### Maximum zone-centre phonon frequency without LO shift, density and lattice parameter c of crystals of space group C222

For 17 crystals of space group C222, the table reports the maximum zone-centre phonon frequency without LO shift, density and lattice parameter c. These are calculated values: the unnamed code was used with r2SCAN throughout. The mean atomic mass needs no calculation. It is given by the formula of each crystal.

```
crystal,"max. phonon at Γ, no LO shift (cm⁻¹)",density (g/cm³),c (Å),mean atomic mass (u)
Ga2InN3,665.29,6.47,4.6772,49.4
ZrHfSi2O8,904.65,5.55,5.2614,37.8
V2Zn5Al,293.88,6.49,5.3427,57.0
TiC2O6,1247.33,2.75,5.3693,18.7
V2Zn5In,243.32,7.24,5.4538,68.0
AlGa5P6,448.17,3.83,5.4567,46.8
Al5InP6,448.57,2.83,5.5465,36.3
Ga2InP3,375.19,4.37,5.6158,57.9
Zr3HfO8,795.96,5.63,5.6682,48.3
V2Zn5Pt,252.03,9.12,5.6901,78.0
Al5InAs6,385.26,4.08,5.7464,58.3
In6AsP5,332.29,4.85,5.9402,76.6
Al5InSb6,333.65,4.47,6.2379,81.7
Ga2InSb3,212.63,5.55,6.2854,103.3
AlGa2In3Sb6,299.84,5.37,6.3756,103.5
WMo2Si6,423.19,7.54,6.5861,60.5
TiPb2O6,901.78,4.35,6.6129,62.0
```

Looking at the mean atomic mass and the maximum zone-centre phonon frequency without LO shift side by side, one tends to fall as the other rises. Not every pair follows the trend. TiPb2O6, whose mean atomic mass is higher than that of V2Zn5Al (62.0 u versus 57.0 u), has a maximum zone-centre phonon frequency without LO shift of 901.78 cm⁻¹, which is higher than the 293.88 cm⁻¹ found for V2Zn5Al. Of all crystals in the table, TiC2O6 has the highest maximum zone-centre phonon frequency without LO shift (1247.33 cm⁻¹) and Ga2InSb3 the lowest (212.63 cm⁻¹).